Calculated defect formation energy, gap between filled and empty levels and maximum shift of a host atom of point defects in crystals that contain cadmium

Below are the defect formation energy, gap between filled and empty levels and maximum shift of a host atom of 11 point defects in crystals that contain cadmium. They were calculated with r2SCAN. The program was VASP.

```
crystal	crystal structure	defect	defect formation energy (eV)	gap between filled and empty levels (eV)	max. shift of a host atom (Å)
MgCdTe2	P-4m2	Cd-on-Mg antisite, cell of 32 atoms	0.99	1.9	0.042
KCdSb	P4/nmm	Sb-on-Cd antisite, cell of 24 atoms	1.67	0.0	0.122
NaCdP	P6_3mc	Na vacancy, cell of 23 atoms	2.04	0.0	0.149
Zn3Cd3Te5Se	P3m1	Te vacancy (site 4 of 5), cell of 35 atoms	2.57	0.8	0.712
MgZnCd4S6	P3m1	Cu interstitial, cell of 37 atoms	2.38	0.0	0.190
MgZn2CdO4	R3m	Cd-on-Mg antisite, cell of 32 atoms	3.64	0.7	0.239
Al4CdP4Se	R3m	P-on-Al antisite (site 1 of 4), cell of 40 atoms	3.34	0.0	0.125
Zn3Cd3SeS5	Cm	Se interstitial, cell of 25 atoms	1.65	1.6	1.234
CdHgTeSe	Pmm2	Se vacancy, cell of 31 atoms	2.16	0.9	0.895
Na2CdSiO4	C222_1	O vacancy (site 2 of 2), cell of 31 atoms	4.71	2.7	0.478
ZnCd4Te5	R3m	Te vacancy (site 1 of 5), cell of 29 atoms	2.85	1.2	0.835
```

The defect formation energy ranges from 0.99 eV for the Cd-on-Mg antisite in MgCdTe2 to 4.71 eV for the O vacancy in Na2CdSiO4. Sorting these crystals by defect formation energy gives no clear pattern in the maximum shift of a host atom. Every defect is neutral. The pure elements serve as the source and sink of the exchanged atoms.